# Crystals of space group F-43m: Fermi velocity and degree of spin polarisation near the Fermi level

Here you will find calculated values of the Fermi velocity and degree of spin polarisation near the Fermi level for 10 crystals of space group F-43m. The calculations were done with r2SCAN in the unnamed plane-wave code. The mean atomic mass in the table is not a result of the calculations. It follows directly from the chemical formula.

| crystal | mean Fermi velocity (×10⁵ m/s) | degree of spin polarisation (%) | mean atomic mass (u) |
|---|---|---|---|
| Fe2CoSi | 3.8 | 7 | 49.68 |
| Fe2CoGe | 3.7 | 41 | 60.81 |
| Fe2NiSn | 5.4 | 18 | 72.27 |
| Fe2CoSn | 3.2 | 58 | 72.33 |
| FeCoPd2 | 3.0 | 74 | 81.90 |
| CuAgRhRu | 3.7 | 54 | 93.85 |
| GaFe2Pt | 4.8 | 34 | 94.12 |
| Fe2CoPb | 3.1 | 61 | 94.46 |
| AlCoAgPt | 8.1 | 26 | 97.22 |
| Ti2TaW | 4.4 | 24 | 115.13 |

The degree of spin polarisation near the Fermi level ranges from 7 % for Fe2CoSi to 74 % for FeCoPd2. In most cases, a crystal whose degree of spin polarisation near the Fermi level is higher has a Fermi velocity that is lower, although there are exceptions. AlCoAgPt and Fe2CoSi go against this tendency. The degree of spin polarisation near the Fermi level of AlCoAgPt (26 %) is higher than that of Fe2CoSi (7 %), yet its Fermi velocity (8.1 ×10⁵ m/s) is higher than the Fermi velocity of Fe2CoSi (3.8 ×10⁵ m/s).